### Bulk modulus, maximum zone-centre phonon frequency without LO shift, Young's modulus and volume per atom of crystals that contain antimony

This table holds calculated bulk modulus, maximum zone-centre phonon frequency without LO shift, Young's modulus and volume per atom for 11 crystals that contain antimony. The method is PBE, the program VASP.

```
crystal                bulk modulus (GPa)  max. phonon at Γ, no LO shift (cm⁻¹)  Young's modulus (GPa)  volume per atom (Å³)
TlSbTe2 (R-3m)                         30                                 129.5                     45                  34.8
Ga3InSb2As2 (Amm2)                     48                                 219.5                     72                  28.3
TiCoSb (half-Heusler)                 142                                 251.2                    191                  17.0
K2Sn2SbP (P3m1)                        24                                 259.6                     36                  34.1
GaIn2Sb2P (P3m1)                       45                                 285.1                     62                  30.9
AlGa2SbAs2 (I-4m2)                     56                                 343.5                     88                  25.7
AlGaSbP (R3m)                          61                                 362.1                     92                  25.5
LiMgSb (half-Heusler)                  39                                 384.0                     46                  21.6
Al5SbAs3P (Imm2)                       66                                 405.4                     96                  24.2
GaBSbAs (Pmm2)                         73                                 545.5                    119                  21.1
B4Sb2AsP (P-42m)                      118                                 698.8                    241                  15.5
```

The highest maximum zone-centre phonon frequency without LO shift in the table belongs to B4Sb2AsP, 698.8 cm⁻¹, the lowest to TlSbTe2, 129.5 cm⁻¹. In most cases, the crystals with the larger volume per atom have the lower maximum zone-centre phonon frequency without LO shift. AlGaSbP and TiCoSb run against this: AlGaSbP has the larger volume per atom (25.5 Å³ against 17.0 Å³), yet its maximum zone-centre phonon frequency without LO shift is higher (362.1 cm⁻¹ against 251.2 cm⁻¹). Averaged over the 5 crystals that contain arsenic, the maximum zone-centre phonon frequency without LO shift is 442.5 cm⁻¹, against 278.6 cm⁻¹ for the others.